## Films that contain platinum: mean nearest-neighbour distance and surface energy

The table that follows gathers 10 films that contain platinum together with their mean nearest-neighbour distance and surface energy. The values are not measured but calculated, with SevenNet-0 as implemented in SevenNet.

| crystal | crystal structure | film | mean nearest-neighbour distance (Å) | surface energy (J/m²) |
|---|---|---|---|---|
| FePt(110) | P4/mmm | 5.7 Å | 2.656 | 1.783 |
| NiPt3(111) | Cu3Au type | 9.0 Å | 2.648 | 1.571 |
| AlPt3(111) | Cu3Au type | 4.5 Å | 2.598 | 1.378 |
| Co2NiPt3(100) | C2/m | 19.6 Å | 2.592 | 1.504 |
| FeCoPt(100) | Imm2 | 6.6 Å | 2.486 | 2.040 |
| PtRu5(010) | Pmmn | 12.9 Å | 2.480 | 2.833 |
| Al2NiCuPt(11-20) | P3m1 | 8.1 Å | 2.448 | 1.282 |
| NiPt3Si4(010) | P2_1/m | 8.8 Å | 2.354 | 0.935 |
| NiPtSi2(110) | Pmc2_1 | 9.0 Å | 2.331 | 0.847 |
| K3PtO2(100) | P4_2/mnm | 6.3 Å | 2.269 | 0.323 |

The largest mean nearest-neighbour distance in the table belongs to FePt(110) and the smallest to K3PtO2(100). I find that surface energy and mean nearest-neighbour distance tend to rise together: where the surface energy is higher, the mean nearest-neighbour distance is usually larger as well.

I note an exception in PtRu5(010) and NiPt3(111). Although PtRu5(010) has a higher surface energy (2.833 J/m²) than NiPt3(111) (1.571 J/m²), its mean nearest-neighbour distance of 2.480 Å is smaller than the 2.648 Å found for NiPt3(111). Likewise, FeCoPt(100) has a higher surface energy than AlPt3(111), at 2.040 J/m² against 1.378 J/m², while its mean nearest-neighbour distance of 2.486 Å is nonetheless smaller than the value of 2.598 Å for AlPt3(111).